Here are 9 crystals of space group P6_3/mmc with their formation energy and mean nearest-neighbour distance. Every value comes from an r2SCAN calculation in VASP 6.6.1.

| crystal | formation energy (eV/atom) | mean nearest-neighbour distance (Å) |
|---|---|---|
| BaNbO3 | -3.13 | 2.20 |
| Ba3SrNb2O9 | -3.22 | 2.16 |
| Mg3ZnAg2 | 0.07 | 2.70 |
| Nb3C2 | -0.48 | 2.18 |
| YAgO2 | -2.54 | 2.11 |
| RuSi | -0.04 | 2.33 |
| InNi2 | -0.02 | 2.51 |
| HfV4C3 | -0.50 | 2.15 |
| WMo2N3 | -0.43 | 2.17 |

As the mean nearest-neighbour distance goes up, the formation energy mostly goes up with it. Compare BaNbO3 and HfV4C3. The mean nearest-neighbour distance of BaNbO3 is larger (2.20 Å against 2.15 Å), but its formation energy is lower (-3.13 eV/atom against -0.50 eV/atom). Ba3SrNb2O9 and YAgO2 likewise go against the tendency. Although Ba3SrNb2O9 has a larger mean nearest-neighbour distance than YAgO2 (2.16 Å and 2.11 Å), the formation energy of Ba3SrNb2O9 is lower (-3.22 eV/atom and -2.54 eV/atom). Averaged over the 3 crystals that contain oxygen, the formation energy is -2.96 eV/atom, against -0.23 eV/atom for the rest.